### Computed shear modulus and elastic constant C12 of crystals that contain fluorine

The data set covers 8 crystals that contain fluorine. For each crystal it gives shear modulus and elastic constant C12, calculated with PET-MAD-S 1.6 using UPET 0.3.1.

| crystal | structure | shear modulus (GPa) | C12 (GPa) |
|---|---|---|---|
| HfAlN2F | P-6m2 | 70 | 173.8 |
| NaTlF4 | R-3m | 24 | 61.1 |
| BaGaGeF | P4/nmm | 19 | 32.9 |
| K2AgF4 | I4/mmm | 16 | 21.4 |
| Cu3Br4F2 | I4/mmm | 15 | 20.0 |
| In2SnF6 | Fm-3m | 8 | 19.8 |
| K4AsF | R-3m | 7 | 17.4 |
| Rb2NaBiF6 | P4/mmm | 19 | 16.2 |

The shear modulus ranges from 7 GPa for K4AsF to 70 GPa for HfAlN2F. A higher shear modulus tends to go with a higher elastic constant C12. Compare Rb2NaBiF6 with Cu3Br4F2. The shear modulus of Rb2NaBiF6, 19 GPa, is higher than the 15 GPa of Cu3Br4F2. The elastic constant C12 of Rb2NaBiF6, 16.2 GPa, is lower than the 20.0 GPa of Cu3Br4F2. This goes against the tendency.